Listed below are the ionisation energy, band gap and electron affinity of 9 films that contain oxygen, as calculated with PBEsol using GPAW. Prior to these calculations, all structures had been relaxed with r2SCAN.

| crystal | crystal structure | film | ionisation energy (eV) | band gap (eV) | electron affinity (eV) |
|---|---|---|---|---|---|
| CaSO4(001) | Cmcm | 10.5 Å | 7.01 | 5.5 | 1.49 |
| Ta2O5(010) | Cmmm | 13.1 Å | 5.66 | 0.7 | 4.93 |
| MgSiO3(001) | C2/c | 4.9 Å | 5.71 | 3.3 | 2.42 |
| NaMoO3F(010) | P2_1/m | 3.7 Å | 7.92 | 3.6 | 4.33 |
| HfO2(001) | Pbca | 15.1 Å | 7.29 | 3.3 | 4.03 |
| Si2N2O(010) | Cmc2_1 | 5.5 Å | 6.13 | 2.9 | 3.21 |
| NaReO4(001) | I4_1/a | 8.7 Å | 8.08 | 3.5 | 4.55 |
| SiGeO4(001) | P2/c | 4.7 Å | 7.58 | 3.9 | 3.64 |
| ZnCdO2(11-20) | P3m1 | 8.4 Å | 5.71 | 0.7 | 4.99 |

The ionisation energy is highest for NaReO4(001) (8.08 eV) and lowest for Ta2O5(010) (5.66 eV). In general, a larger band gap is accompanied by a higher ionisation energy. This trend is not followed by CaSO4(001) and NaReO4(001). For CaSO4(001), the band gap is 5.5 eV and the ionisation energy is 7.01 eV, while for NaReO4(001) they are 3.5 eV and 8.08 eV. Thus the band gap of CaSO4(001) is larger, but its ionisation energy is lower.